This brief records the change in volume per atom and substitution energy calculated for 10 aluminium-doped crystals. All values came from PBEsol calculations run in the unnamed plane-wave code.

```
crystal,crystal structure,defect,change in volume (%),substitution energy (eV)
SiGeSn2O8,Imm2,"Al-doped, cell of 48 atoms",-1.74,-1.970
WSi2,P6_222,"Al-doped, cell of 27 atoms",0.58,-0.192
SrGa2Au2,Cmme,"Al-doped, cell of 30 atoms",-0.15,-0.161
YSi2,I4_1/amd,"Al-doped, cell of 30 atoms",0.70,0.026
Si5GeSnC,Cm,"Al-doped, cell of 32 atoms",0.08,0.193
W2MoSi4Ge2,Cm,"Al-doped, cell of 27 atoms",0.53,0.198
SiSnSe2S2,C2,"Al-doped, +3% biaxial strain in the (001) plane, cell of 30 atoms",-0.30,0.361
Si11Pb,P3m1,"Al-doped, cell of 48 atoms",0.73,0.514
Ti3Ta2Si3,Ama2,"Al-doped, cell of 32 atoms",0.63,1.279
LuSc2F9,Cmmm,"Al-doped, cell of 24 atoms",-5.74,2.019
```

The highest substitution energy in the table belonged to Al-doped LuSc2F9 (2.019 eV), the lowest to Al-doped SiGeSn2O8 (-1.970 eV). No clear relation between the substitution energy and the change in volume per atom appeared in this table. The mean substitution energy was -0.526 eV for the 3 crystals that contain germanium and 0.549 eV for all other entries. Defect energies were given for neutral defects, with atoms exchanged against the pure elements.